For this report I calculated the density of states near the Fermi level and Fermi velocity of 8 crystals that contain ruthenium with WC, using FLEUR, and the results are collected in the table. The atomic positions and cell shapes come from a relaxation that I had done before with r2SCAN.

| crystal | structure | DOS within 0.2 eV of the Fermi level (states/eV per atom) | mean Fermi velocity (×10⁵ m/s) |
|---|---|---|---|
| CuRuMo2 | P4mm | 1.03 | 2.5 |
| VRu | CsCl type | 1.64 | 3.0 |
| TaVRu2 | P4/mmm | 0.96 | 3.5 |
| NiRu3 | Pmm2 | 1.02 | 3.5 |
| TiAlNiRu | P4mm | 0.38 | 3.6 |
| NbAlRhRu | P4mm | 0.65 | 4.1 |
| RhRu3 | Pmm2 | 0.90 | 5.1 |
| AlCuRuW | Pmmm | 0.48 | 5.1 |

The Fermi velocity and the density of states near the Fermi level mostly move in opposite directions: when the Fermi velocity is higher, the density of states near the Fermi level is usually lower. For RhRu3 and TiAlNiRu, the relation is reversed. The Fermi velocity of RhRu3 is higher (5.1 ×10⁵ m/s against 3.6 ×10⁵ m/s), but its density of states near the Fermi level is higher (0.90 states/eV per atom against 0.38 states/eV per atom). Of all the crystals in the table, VRu has the highest density of states near the Fermi level (1.64 states/eV per atom) and TiAlNiRu the lowest (0.38 states/eV per atom). I split the table into the 3 crystals that contain aluminium and the rest. The first group has a mean density of states near the Fermi level of 0.50 states/eV per atom, the second one of 1.11 states/eV per atom.